# Formation energy and mean nearest-neighbour distance of crystals of space group Imm2

Calculations with PBE, run in GPAW, gave the formation energy and mean nearest-neighbour distance of 10 crystals of space group Imm2, which are listed in the table. Unlike the other columns, the mean atomic mass did not come from the calculations. It followed directly from the formula.

| crystal | mean atomic mass (u) | formation energy (eV/atom) | mean nearest-neighbour distance (Å) |
|---|---|---|---|
| TaSi4C5 | 35.3 | -0.033 | 1.915 |
| CrGa2B2 | 42.6 | 0.235 | 1.973 |
| Si3GeC2 | 30.2 | 0.140 | 2.000 |
| Zn3Ge3P4F4 | 43.9 | -0.721 | 2.126 |
| ZrHf4C2N3 | 87.1 | -1.453 | 2.271 |
| VMoP2 | 52.2 | -0.762 | 2.424 |
| AlGa2SbAs2 | 73.0 | -0.285 | 2.520 |
| CoIrRu | 117.4 | 0.026 | 2.607 |
| Ti3VSi4Ge4 | 49.8 | -0.270 | 2.658 |
| Ta2W2Si7Ge | 83.2 | -0.321 | 2.666 |

Across the table, the mean atomic mass was generally higher for crystals whose mean nearest-neighbour distance was larger. Ti3VSi4Ge4 did not follow this tendency. Its mean nearest-neighbour distance was larger than that of ZrHf4C2N3 (2.658 Å against 2.271 Å), yet its mean atomic mass was lower, at 49.8 u against 87.1 u. A further deviation appeared when Ta2W2Si7Ge was compared with CoIrRu. The mean atomic mass of Ta2W2Si7Ge came out lower (83.2 u against 117.4 u), although Ta2W2Si7Ge had the larger mean nearest-neighbour distance (2.666 Å against 2.607 Å). The mean nearest-neighbour distance ranged from 1.915 Å for TaSi4C5 to 2.666 Å for Ta2W2Si7Ge, so these two crystals had the smallest and the largest mean nearest-neighbour distance in the set.

These calculations did not show whether all of these crystals can be made, and some of them exist only on paper.